**Formation energy and lattice parameter c of crystals of the NiAs type**

For 9 crystals of the NiAs type, formation energy and lattice parameter c were calculated with PET-OMat-S using UPET 0.3.1. The results are tabulated below.

| crystal | formation energy (eV/atom) | c (Å) |
|---|---|---|
| CoAg | 0.44 | 9.141 |
| InSb | 0.05 | 7.410 |
| YS | -1.91 | 6.877 |
| ZrAs | -1.11 | 6.788 |
| InN | 0.41 | 5.714 |
| PdTe | -0.37 | 5.712 |
| PdGe | -0.37 | 5.624 |
| PdSn | -0.51 | 5.596 |
| BP | 0.81 | 5.025 |

In this set, the lattice parameter c does not follow the formation energy in any clear way.